Calculated volume per atom and density of states near the Fermi level for crystals that contain zirconium

For 10 crystals that contain zirconium, the volume per atom and density of states near the Fermi level were calculated with WC in Quantum ESPRESSO. The results are listed in the table below.

| crystal | structure | volume per atom (Å³) | DOS within 0.2 eV of the Fermi level (states/eV per atom) |
|---|---|---|---|
| Zr2Zn | I4/mmm | 19.698 | 1.090 |
| ZrNb2 | cubic Laves | 19.616 | 1.786 |
| LiZr | CsCl type | 18.415 | 1.014 |
| ZrOs | CsCl type | 17.215 | 0.206 |
| ZrZn2 | cubic Laves | 16.040 | 1.228 |
| ZrZn3 | Cu3Au type | 16.006 | 0.648 |
| ZrHfRu4Si4 | P4/mmm | 15.321 | 0.421 |
| ZrCo2Sn | Heusler | 14.973 | 0.305 |
| ZrWN | P4/nmm | 14.261 | 0.897 |
| Y3ZrN4 | Cmmm | 13.571 | 0.145 |

Of the crystals listed, Zr2Zn has the largest volume per atom, 19.698 Å³, and Y3ZrN4 has the smallest, 13.571 Å³. There is a general tendency for the volume per atom to be larger where the density of states near the Fermi level is higher. Compare ZrWN (density of states near the Fermi level 0.897 states/eV per atom, volume per atom 14.261 Å³) with ZrOs (density of states near the Fermi level 0.206 states/eV per atom, volume per atom 17.215 Å³). The density of states near the Fermi level is higher for ZrWN, but the volume per atom is smaller, contrary to the tendency. Likewise, ZrZn2 has a higher density of states near the Fermi level than LiZr (1.228 states/eV per atom versus 1.014 states/eV per atom), while the volume per atom of ZrZn2 is smaller (16.040 Å³ versus 18.415 Å³).